The following table brings together 14 crystals of three elements, with formation energy and volume per atom for each, as calculated with PBEsol in the program VASP 6.6.1.

| crystal | formation energy (eV/atom) | volume per atom (Å³) |
|---|---|---|
| LaAlP2 (P3m1) | −0.593 | 26.996 |
| Al5CoAg (Cm) | −0.126 | 14.931 |
| Mg4HgTe5 (I-4) | −0.679 | 33.620 |
| Co2NiSi6 (C2/m) | −0.574 | 12.592 |
| TlClO4 (F-43m) | −0.325 | 17.905 |
| Ti4AlCu3 (I4/mmm) | −0.135 | 14.206 |
| In5BN6 (R3) | −0.052 | 13.309 |
| TlNi2Se2 (I4/mmm) | −0.273 | 19.077 |
| Na2Zr3Cl8 (R3m) | −1.700 | 23.089 |
| LaAlO3 (R3) | −3.089 | 12.370 |
| Fe4Si3Ge (R3) | −0.514 | 11.027 |
| TiNiSi4 (F222) | −0.300 | 13.011 |
| LaYGe4 (P6/mmm) | −0.645 | 21.986 |
| Li3AsO4 (I4/mmm) | −1.789 | 8.304 |

- LaAlO3 has the lowest formation energy in the table (−3.089 eV/atom), and In5BN6 the highest (−0.052 eV/atom).
- No consistent relation between the volume per atom and the formation energy emerges from these values.
- Co2NiSi6 and LaAlO3 are almost identical in volume per atom, at 12.592 Å³ and 12.370 Å³, yet their formation energy differs clearly: −0.574 eV/atom against −3.089 eV/atom.
- Taken as a group, the 3 crystals that contain oxygen reach an average formation energy of −1.734 eV/atom, whereas the rest average −0.508 eV/atom.